## Crystals of space group Amm2 that contain oxygen: calculated maximum zone-centre phonon frequency without LO shift and band gap

This table summarises the maximum zone-centre phonon frequency without LO shift and band gap of 6 crystals of space group Amm2 that contain oxygen. Each value comes from a PBEsol calculation run in Quantum ESPRESSO.

| crystal | max. phonon at Γ, no LO shift (cm⁻¹) | band gap (eV) |
|---|---|---|
| KNbO3 | 575.0 | 1.946 |
| PbTiO3 | 575.1 | 1.919 |
| RbNbO3 | 592.2 | 2.171 |
| NaNbO3 | 626.4 | 2.033 |
| LiNbO3 | 708.1 | 2.432 |
| Sr2ZrTiO6 | 767.1 | 2.786 |

- The highest maximum zone-centre phonon frequency without LO shift in the table belongs to Sr2ZrTiO6, at 767.1 cm⁻¹, and the lowest to KNbO3, at 575.0 cm⁻¹.
- On the whole, the band gap tends to rise with the maximum zone-centre phonon frequency without LO shift.
- PbTiO3 and KNbO3 go against this tendency. PbTiO3 has the higher maximum zone-centre phonon frequency without LO shift (575.1 cm⁻¹ against 575.0 cm⁻¹), yet its band gap is smaller (1.919 eV against 1.946 eV).
- In the series LiNbO3 708.1 cm⁻¹, NaNbO3 626.4 cm⁻¹, KNbO3 575.0 cm⁻¹, RbNbO3 592.2 cm⁻¹, where only one element changes down a group, the maximum zone-centre phonon frequency without LO shift does not change in a single direction.